# Lattice parameter a and lattice parameter b of crystals of space group P2/c

We now look at 7 crystals of space group P2/c. Their lattice parameter a and lattice parameter b, as given below, come from optB88-vdW calculations carried out in CP2K 2026.2. The mean atomic mass follows from the formula and does not depend on the calculations.

```
crystal	a (Å)	mean atomic mass (u)	b (Å)
ZnWO4	4.72	52.20	5.7699
SrCaN	6.98	47.24	7.4315
SnCl4	6.27	52.10	7.2616
ZrI4	7.28	119.76	8.5058
ZrCl4	6.26	46.60	7.3462
TiCl4	6.06	37.93	7.1618
HfCl4	6.26	64.06	7.3086
```

There is a general tendency for the lattice parameter a to be larger in crystals whose lattice parameter b is larger. An exception appears with ZrCl4 and SnCl4. The lattice parameter a of ZrCl4 is smaller (6.26 Å, against 6.27 Å for SnCl4), even though ZrCl4 has the larger lattice parameter b (7.3462 Å, against 7.2616 Å). Among these crystals, ZrI4 has the largest lattice parameter a, at 7.28 Å, and ZnWO4 the smallest lattice parameter a, at 4.72 Å.